The rows hold 13 crystals of space group Pa-3. Their mean nearest-neighbour distance and density are calculated values, obtained with PBEsol in VASP 6.6.1. Unlike the other values, mean atomic mass is taken directly from the formula.

| crystal | mean atomic mass (u) | mean nearest-neighbour distance (Å) | density (g/cm³) |
|---|---|---|---|
| MnN2O6 | 19.9 | 1.3612 | 2.661 |
| CoP2 | 40.3 | 2.2132 | 5.199 |
| RuO2 | 44.4 | 1.9726 | 7.901 |
| RuS2 | 55.1 | 2.2416 | 6.317 |
| BaO2 | 56.4 | 1.8812 | 5.065 |
| AuHO2 | 57.5 | 1.4600 | 10.287 |
| SiAs2 | 59.3 | 2.4563 | 5.388 |
| RuSe2 | 86.3 | 2.4608 | 8.296 |
| SiSb2 | 90.5 | 2.7519 | 6.177 |
| FeTe2 | 103.7 | 2.5484 | 8.761 |
| RuTe2 | 118.8 | 2.6371 | 9.133 |
| WTe2 | 146.3 | 2.7170 | 10.109 |
| IrTe2 | 149.1 | 2.6609 | 11.050 |

Sort the rows by mean nearest-neighbour distance, and the mean atomic mass mostly rises along with it. One exception is CoP2. Its mean nearest-neighbour distance is larger than that of AuHO2, 2.2132 Å against 1.4600 Å. Yet its mean atomic mass is lower, 40.3 u against 57.5 u.

SiSb2 and WTe2 have nearly the same mean nearest-neighbour distance, 2.7519 Å and 2.7170 Å. Their mean atomic mass differs clearly, 90.5 u against 146.3 u. At the top for mean nearest-neighbour distance stands SiSb2, with 2.7519 Å. At the bottom stands MnN2O6, with 1.3612 Å.